### Table of density and transverse speed of sound: crystals of space group Cm

We calculated the density and transverse speed of sound of 11 crystals of space group Cm with rigid-ion Morse in LAMMPS and give the results in the table. Unlike the other columns, the mean atomic mass comes from the formula, not from the calculations.

| crystal | density (g/cm³) | mean atomic mass (u) | transverse speed of sound (km/s) |
|---|---|---|---|
| Ba2Sr2CaO5 | 5.32 | 57.0 | 2.655 |
| MgZnSn2O6 | 5.86 | 42.3 | 2.499 |
| MgZnSi2O6 | 4.00 | 24.2 | 4.522 |
| Zn5CoO6 | 5.71 | 40.2 | 2.579 |
| Mg2Zn3O5 | 4.56 | 32.5 | 2.757 |
| ZnCoO2 | 5.50 | 39.1 | 2.536 |
| MgZnO2 | 4.27 | 30.4 | 2.827 |
| CaZrO3 | 4.46 | 35.9 | 2.864 |
| Mg2GeSnO6 | 4.69 | 33.6 | 3.469 |
| MgCo5O6 | 4.79 | 34.6 | 2.627 |
| Mg2TiSiO6 | 3.33 | 22.1 | 4.360 |

The highest transverse speed of sound in the set belongs to MgZnSi2O6 at 4.522 km/s, the lowest to MgZnSn2O6 at 2.499 km/s. Sorting by transverse speed of sound roughly sorts by density as well, but in the opposite direction. Mg2GeSnO6 and MgZnO2 go the other way. Although the transverse speed of sound of Mg2GeSnO6 is higher (3.469 km/s versus 2.827 km/s), its density of 4.69 g/cm³ is higher than the 4.27 g/cm³ found for MgZnO2. Taking only the 3 crystals that contain cobalt, the mean transverse speed of sound comes to 2.581 km/s, against 3.244 km/s for the remaining ones.